### Computed minimum optical phonon frequency, transverse speed of sound and linear thermal expansion coefficient at 300 K of crystals of space group P2_1/c

Calculations with PBEsol in VASP 6.6.1 give the minimum optical phonon frequency, transverse speed of sound and linear thermal expansion coefficient at 300 K of 10 crystals of space group P2_1/c. The table collects the results.

```
crystal,min. optical phonon at Γ (cm⁻¹),transverse speed of sound (km/s),linear thermal expansion at 300 K (×10⁻⁶/K)
TiO2,136.03,4.71,7
RuP4,186.41,4.69,5
FeAsS,142.75,4.48,7
OsP4,144.34,4.13,5
RuAsS,138.30,3.94,6
ZrO2,106.26,3.93,6
OsAsS,130.53,3.49,5
CdP4,31.30,2.76,9
HfS2,74.19,2.53,6
HfSe2,53.86,2.04,7
```

- Crystals with a higher transverse speed of sound tend to have a higher minimum optical phonon frequency as well. The rule is not strict.
- Not every pair follows this. TiO2 has a transverse speed of sound of 4.71 km/s, and OsP4 one of 4.13 km/s. The minimum optical phonon frequency of TiO2 is lower, however, at 136.03 cm⁻¹ compared with 144.34 cm⁻¹.
- The transverse speed of sound reaches its maximum for TiO2 and its minimum for HfSe2. The two values are 4.71 km/s and 2.04 km/s.